Crystals that contain phosphorus: calculated effective electron mass and band gap

We report the effective electron mass and band gap of 11 crystals that contain phosphorus, calculated at the r2SCAN level with VASP 6.6.1. Prior to these calculations, all structures were relaxed using LDA. Unlike the other columns, the mean atomic mass is determined by the formula and not by calculation.

| crystal | electron mass (mₑ) | mean atomic mass (u) | band gap (eV) |
|---|---|---|---|
| In4As3P (Pc) | 0.04 | 89.38 | 0.54 |
| In3As2P (Imm2) | 0.04 | 87.55 | 0.63 |
| In2AsP (P3m1) | 0.06 | 83.88 | 0.67 |
| GaIn2P3 (Cc) | 0.11 | 65.38 | 1.60 |
| AlGaIn2As2P2 (Pmm2) | 0.12 | 67.27 | 1.39 |
| Ga2AsP (P3m1) | 0.19 | 61.34 | 1.13 |
| Ga5AsP4 (R3m) | 0.31 | 54.74 | 1.58 |
| Al3P3N8 (P-6) | 0.49 | 20.42 | 0.79 |
| GaPO4 (C222_1) | 0.51 | 27.45 | 5.45 |
| YAlAsP (R3m) | 0.52 | 55.45 | 1.57 |
| Pb3AsPO8 (R3m) | 0.60 | 65.81 | 3.66 |

Across the table, the band gap spans from 0.54 eV in In4As3P up to 5.45 eV in GaPO4. A larger effective electron mass is, for the most part, accompanied by a larger band gap. Comparing Al3P3N8 with GaIn2P3 illustrates a departure from the trend. With an effective electron mass of 0.49 mₑ against 0.11 mₑ, Al3P3N8 might be expected to follow the pattern, yet its band gap of 0.79 eV is smaller than the 1.60 eV found for GaIn2P3. Whether all of these crystals can actually be prepared is not addressed by calculations of this type, and several exist only in theory.